## Crystals that contain phosphorus: maximum zone-centre phonon frequency without LO shift, estimated Vickers hardness and minimum optical phonon frequency

What follows is a table of 15 crystals that contain phosphorus, each given with its maximum zone-centre phonon frequency without LO shift, estimated Vickers hardness and minimum optical phonon frequency. None of these figures was measured: they come from calculations with PET-OMat-S+D3(BJ), carried out in UPET 0.3.1.

| crystal | structure | max. phonon at Γ, no LO shift (cm⁻¹) | estimated Vickers hardness (GPa) | min. optical phonon at Γ (cm⁻¹) |
|---|---|---|---|---|
| Al2GaP2N | P3m1 | 573.75 | 7.7 | 78.9 |
| Ga5AsP4 | Imm2 | 383.73 | 7.3 | 70.3 |
| AlGa7As6P2 | R3 | 403.13 | 6.9 | 70.3 |
| Al5AsP4 | Imm2 | 453.90 | 6.8 | 85.6 |
| Ga2AsP | P-4m2 | 346.53 | 6.7 | 81.7 |
| Al5InP6 | C222 | 450.96 | 6.6 | 84.2 |
| Al3Ga3As5P | P3m1 | 436.59 | 6.2 | 38.8 |
| Al4GaAs4P | R3m | 441.39 | 6.2 | 47.5 |
| Al4As3P | P-43m | 403.52 | 6.2 | 90.8 |
| Al2GaSbP2 | P3m1 | 431.97 | 4.9 | 43.9 |
| Al2InSbP2 | Imm2 | 432.95 | 4.6 | 58.4 |
| In5AsP4 | I-4 | 334.31 | 4.5 | 66.7 |
| In8As5P3 | Pm | 313.53 | 4.1 | 34.3 |
| In4As3P | R3m | 305.78 | 4.0 | 34.4 |
| AlIn3Sb3P | R3m | 362.46 | 3.5 | 38.5 |

Read row by row, the table suggests that the minimum optical phonon frequency mostly follows the estimated Vickers hardness upward. The trend fails for Ga5AsP4 against Al4As3P: Ga5AsP4 leads in estimated Vickers hardness (7.3 GPa against 6.2 GPa), but its minimum optical phonon frequency is lower (70.3 cm⁻¹ against 90.8 cm⁻¹).

A further departure from the trend concerns Al3Ga3As5P and In5AsP4. Although the estimated Vickers hardness of Al3Ga3As5P is higher, at 6.2 GPa compared with 4.5 GPa, its minimum optical phonon frequency is lower, with 38.8 cm⁻¹ against 66.7 cm⁻¹ for In5AsP4. For the 6 members of the table that contain indium, the mean estimated Vickers hardness comes to 4.5 GPa. The other crystals reach a mean of 6.5 GPa.

It should be kept in mind that such calculations say nothing about whether every one of these crystals can be synthesised. Some are known only as theoretical structures.